Formation energy, volume per atom and density of crystals that contain gallium

We calculated formation energy, volume per atom and density for 15 crystals that contain gallium with AM05, using SIESTA, and put the results in the table below. The mean atomic mass follows directly from the chemical formula, so no calculation was needed for it.

| crystal | formation energy (eV/atom) | volume per atom (Å³) | mean atomic mass (u) | density (g/cm³) |
|---|---|---|---|---|
| GaH3 (Fd-3m) | 0.1870 | 12.60 | 18.19 | 2.40 |
| YGaAs2 (P-4m2) | -0.5106 | 28.15 | 77.12 | 4.55 |
| Ga4SbAsP2 (Cm) | -0.2617 | 23.20 | 67.19 | 4.81 |
| Al2GaInSb4 (R3m) | -0.1017 | 30.81 | 90.69 | 4.89 |
| Ga4As3P (Pmm2) | -0.3529 | 22.43 | 66.83 | 4.95 |
| Al3GaTe4 (I-42m) | -0.0780 | 26.69 | 82.63 | 5.14 |
| Li2Ga5 (P4/mbm) | -0.1830 | 16.43 | 51.79 | 5.23 |
| BaGa2Te4 (Cccm) | -0.8149 | 35.18 | 112.45 | 5.31 |
| Ga4C3 (R-3m) | 0.5256 | 12.40 | 44.99 | 6.03 |
| AlGa2InO6 (R3) | -2.0410 | 10.31 | 37.72 | 6.08 |
| Ga4In (P4/nbm) | 0.0582 | 20.62 | 78.74 | 6.34 |
| GaIn10Sn (C2) | 0.0183 | 25.65 | 111.39 | 7.21 |
| VGaGe (Fdd2) | -0.2526 | 14.36 | 64.43 | 7.45 |
| BaGa3Pt (I4mm) | -0.6661 | 21.45 | 108.32 | 8.38 |
| GaRh5P (P4/mmm) | -0.4149 | 13.81 | 87.89 | 10.57 |

If you try to line up mean atomic mass against formation energy here, no pattern really shows up.